**Computed mean nearest-neighbour distance, elastic constant C12 and lattice parameter c for crystals with the wurtzite structure**

What follows is a table of 16 crystals with the wurtzite structure with their mean nearest-neighbour distance, elastic constant C12 and lattice parameter c, each value calculated with SevenNet-0 in SevenNet 0.13.0.

```
crystal,mean nearest-neighbour distance (Å),C12 (GPa),c (Å)
AlSb,2.697,40,7.21
CdSe,2.689,39,7.18
GeSn,2.687,33,7.17
InAs,2.680,30,7.16
ZnTe,2.677,35,7.16
MgSe,2.598,37,6.92
BeTe,2.456,47,6.60
AlP,2.382,69,6.36
ZnS,2.361,54,6.31
BeSe,2.248,46,6.04
InN,2.184,91,5.80
WN,2.006,226,6.46
ZnO,2.003,116,5.30
CuO,1.939,113,5.33
CuH,1.728,114,4.56
BeO,1.656,127,4.40
```

The elastic constant C12 ranges from 30 GPa for InAs up to 226 GPa for WN. The mean nearest-neighbour distance tends to move opposite to the elastic constant C12, in the sense that crystals whose elastic constant C12 is higher mostly have a smaller mean nearest-neighbour distance. Not every pair fits, though. AlSb has an elastic constant C12 of 40 GPa and InAs one of 30 GPa, so AlSb is the one with the higher elastic constant C12, and still its mean nearest-neighbour distance of 2.697 Å is larger than the 2.680 Å of InAs. Among the crystals that contain oxygen, of which there are 3, the mean elastic constant C12 comes to 119 GPa. The other crystals have a mean of 66 GPa.